Below are 18 crystals that contain indium. For each, elastic constant C13, elastic constant C44, Young's modulus and minimum optical phonon frequency were computed with PET-MAD-S 1.6+D3(BJ) in UPET 0.3.1.

| crystal | C13 (GPa) | C44 (GPa) | Young's modulus (GPa) | min. optical phonon at Γ (cm⁻¹) |
|---|---|---|---|---|
| ScInN2 (R-3m) | 100.6 | 95.5 | 299 | 160.42 |
| ScAl2InN4 (R3m) | 90.1 | 140.1 | 372 | 135.31 |
| YAlInN3 (P3m1) | 97.0 | 107.6 | 269 | 119.89 |
| Al2InP2N (P3m1) | 62.6 | 40.6 | 103 | 70.82 |
| In2CS (P3m1) | 36.9 | 16.9 | 83 | 70.82 |
| InAs (wurtzite) | 32.6 | 21.8 | 68 | 46.67 |
| InAlSb2 (P-4m2) | 38.0 | 30.0 | 58 | 45.94 |
| LiIn3P2Te2 (P-4m2) | 31.2 | 20.2 | 50 | 40.57 |
| Al2InBi3 (I-4m2) | 34.0 | 30.1 | 57 | 38.13 |
| In2TeSe (R3m) | 12.6 | 9.3 | 37 | 35.10 |
| ScInS2 (R-3m) | 31.9 | 23.8 | 74 | 33.86 |
| InBAsN (P-6m2) | −1.9 | 6.5 | 87 | 33.40 |
| GaInS2 (P6_3mc) | 12.9 | 11.0 | 50 | 23.09 |
| GaInS2 (P3m1) | 13.0 | 11.4 | 51 | 22.94 |
| In4TeSe2S (R3m) | 13.7 | 10.1 | 39 | 18.84 |
| GaIn3Se4 (P3m1) | 11.3 | 8.9 | 41 | 18.21 |
| GaInTeSe (P-6m2) | 10.2 | 9.1 | 40 | 17.97 |
| Ga3In5Se6S2 (P3m1) | 11.5 | 9.4 | 44 | 12.68 |

ScInN2 has the highest minimum optical phonon frequency in the table, 160.42 cm⁻¹. Ga3In5Se6S2 has the lowest minimum optical phonon frequency, 12.68 cm⁻¹. Elastic constant C13 and minimum optical phonon frequency go together, as a rule. A higher elastic constant C13 mostly comes with a higher minimum optical phonon frequency. One exception is In4TeSe2S. Its elastic constant C13 is higher than that of In2TeSe, 13.7 GPa against 12.6 GPa. Yet its minimum optical phonon frequency is lower, 18.84 cm⁻¹ against 35.10 cm⁻¹. The crystals that contain nitrogen, 5 of them, have a mean minimum optical phonon frequency of 103.97 cm⁻¹. For those that do not, it is 32.68 cm⁻¹. Some of these crystals exist only on paper. Calculations of this kind do not show which ones can be made.